Table of density, elastic constant C11 and transverse speed of sound for crystals that contain aluminium

We use the chgnet package to calculate, with CHGNet 0.3.0, the density, elastic constant C11 and transverse speed of sound of 8 crystals that contain aluminium. The table collects the results.

| crystal | structure | density (g/cm³) | C11 (GPa) | transverse speed of sound (km/s) |
|---|---|---|---|---|
| AlN | rock salt | 4.053 | 310.0 | 5.8 |
| AlCo | CsCl type | 6.136 | 225.4 | 3.0 |
| K2NaAlF6 | Fm-3m | 2.862 | 72.7 | 2.9 |
| AlP | zinc blende | 2.299 | 101.7 | 1.8 |
| Al2BAs3 | P3m1 | 4.037 | 74.8 | 1.7 |
| DyAl2 | cubic Laves | 5.908 | 95.2 | 1.4 |
| AlAs | zinc blende | 3.590 | 60.4 | 1.3 |
| InAlSb2 | P3m1 | 4.824 | 32.9 | 0.7 |

Where the elastic constant C11 is higher, the transverse speed of sound tends to be higher too. DyAl2 and K2NaAlF6 break the tendency. The elastic constant C11 is higher for DyAl2 (95.2 GPa, against 72.7 GPa), while the transverse speed of sound is lower for DyAl2 (1.4 km/s, against 2.9 km/s). AlN has the highest elastic constant C11 in the table, 310.0 GPa, and InAlSb2 has the lowest elastic constant C11, 32.9 GPa.